We run PBEsol calculations in VASP on 12 crystals that contain gallium and collect their minimum direct gap, maximum zone-centre phonon frequency without LO shift, volume per atom and minimum optical phonon frequency in the table below.

| crystal | structure | minimum direct gap (eV) | max. phonon at Γ, no LO shift (cm⁻¹) | volume per atom (Å³) | min. optical phonon at Γ (cm⁻¹) |
|---|---|---|---|---|---|
| NaGaTe2 | I-42d | 1.422 | 213.20 | 33.08 | 29.5 |
| Al3Ga2Sb5 | I-4m2 | 0.592 | 333.93 | 29.04 | 43.0 |
| Al2GaSb2P | Imm2 | 0.487 | 419.01 | 25.87 | 59.9 |
| Al2GaSbP2 | Cm | 0.701 | 433.67 | 22.92 | 71.9 |
| Ga4As3P | Pmm2 | 0.729 | 347.64 | 21.98 | 72.0 |
| Ga2InB2As5 | I-4m2 | 0.220 | 580.33 | 19.68 | 46.7 |
| Li2Ga2TeO3 | C2 | 1.929 | 664.99 | 17.12 | 34.4 |
| Al2GaInN4 | R3m | 1.005 | 766.21 | 11.89 | 83.9 |
| ScGa2InN4 | P4mm | 0.948 | 698.86 | 10.80 | −153.2 |
| Ga2O3 | P-3m1 | 2.358 | 540.24 | 10.73 | −83.1 |
| AlGaCu2O4 | P2/m | 1.467 | 728.60 | 10.44 | 83.0 |
| Ga2O3 | Cmcm | 1.488 | 630.13 | 9.27 | −52.3 |

Of all these crystals, Ga2O3 (Cmcm) shows the smallest volume per atom at 9.27 Å³, while NaGaTe2 reaches 33.08 Å³, the largest volume per atom here. If we compare any two crystals, the one with the higher maximum zone-centre phonon frequency without LO shift most often has the smaller volume per atom.

Al2GaInN4 breaks this: its maximum zone-centre phonon frequency without LO shift is 766.21 cm⁻¹ against 630.13 cm⁻¹ for Ga2O3 (Cmcm), so it has the higher maximum zone-centre phonon frequency without LO shift, yet its volume per atom of 11.89 Å³ is larger than the 9.27 Å³ of Ga2O3 (Cmcm). Group the 4 crystals that contain oxygen together, and their mean volume per atom comes to 11.89 Å³. The rest come to 21.91 Å³.

Look at the phonon frequencies in this table. A negative number here stands for an imaginary frequency, and that tells us the structure is not stable in this form.